## Data on crystals of three elements: density and mean nearest-neighbour distance

Listed here are 11 crystals of three elements together with their density and mean nearest-neighbour distance, which were computed with rev-vdW-DF2 using VASP. The column of mean atomic masses is taken from the formulas and does not come from the calculations.

| crystal | density (g/cm³) | mean nearest-neighbour distance (Å) | mean atomic mass (u) |
|---|---|---|---|
| Al2B3N5 (Fmm2) | 2.505 | 1.52 | 15.6 |
| Na2TeO3 (Pma2) | 3.850 | 2.04 | 36.9 |
| TiCrCl6 (R3) | 2.830 | 2.37 | 39.1 |
| Zr3SnS8 (Cm) | 3.924 | 2.57 | 54.1 |
| Mo2SeS3 (C2/m) | 5.476 | 2.43 | 61.2 |
| GeSn3Se4 (Cmc2_1) | 5.855 | 2.68 | 93.1 |
| TaSeS (R-3m) | 7.812 | 2.54 | 97.3 |
| Sn4Te3Se5 (Pm) | 5.692 | 2.78 | 104.4 |
| SnPb3S4 (Pmm2) | 6.903 | 2.88 | 108.6 |
| Mo2Te3Se (P2_1/m) | 7.343 | 2.68 | 108.9 |
| WTeSe (R3m) | 9.385 | 2.62 | 130.1 |

Among the entries, SnPb3S4 has the largest mean nearest-neighbour distance at 2.88 Å, while Al2B3N5 has the smallest, at 1.52 Å. In general, a higher mean atomic mass goes along with a larger mean nearest-neighbour distance in this set. This is not without exceptions. WTeSe, whose mean atomic mass of 130.1 u is higher than that of Sn4Te3Se5 (104.4 u), has a mean nearest-neighbour distance of 2.62 Å, which is smaller than the 2.78 Å of Sn4Te3Se5.